Values of volume per atom, effective hole mass and minimum direct gap across crystals that contain vanadium

For this entry we calculated the volume per atom, effective hole mass and minimum direct gap of 6 crystals that contain vanadium, using r2SCAN+D3(BJ) as implemented in the unnamed code. The mean atomic mass is not a calculated result. It follows directly from the formula.

```json
[
  {"crystal": "V2Pd3S8 (P-3m1)", "volume per atom (Å³)": 22.1, "hole mass (mₑ)": 1.1, "mean atomic mass (u)": 52, "minimum direct gap (eV)": 1.51},
  {"crystal": "Na3V6N11 (P4bm)", "volume per atom (Å³)": 13.6, "hole mass (mₑ)": 1.6, "mean atomic mass (u)": 26, "minimum direct gap (eV)": 1.40},
  {"crystal": "Ta3VO10 (Pm)", "volume per atom (Å³)": 13.3, "hole mass (mₑ)": 2.4, "mean atomic mass (u)": 54, "minimum direct gap (eV)": 1.94},
  {"crystal": "Mg2V2O7 (C2/m)", "volume per atom (Å³)": 11.9, "hole mass (mₑ)": 2.2, "mean atomic mass (u)": 24, "minimum direct gap (eV)": 3.06},
  {"crystal": "VAgO3 (Fd-3m)", "volume per atom (Å³)": 11.9, "hole mass (mₑ)": 0.8, "mean atomic mass (u)": 41, "minimum direct gap (eV)": 1.29},
  {"crystal": "Sc2TaVO8 (I-4)", "volume per atom (Å³)": 10.6, "hole mass (mₑ)": 2.2, "mean atomic mass (u)": 37, "minimum direct gap (eV)": 2.87}
]
```

The minimum direct gap and the effective hole mass mostly rise together here, with a few crystals out of step. An exception to watch for is Mg2V2O7. Its minimum direct gap of 3.06 eV is above the 1.94 eV of Ta3VO10, and still its effective hole mass (2.2 mₑ) is smaller than that of Ta3VO10 (2.4 mₑ). The minimum direct gap ranges from 1.29 eV for VAgO3 up to 3.06 eV for Mg2V2O7.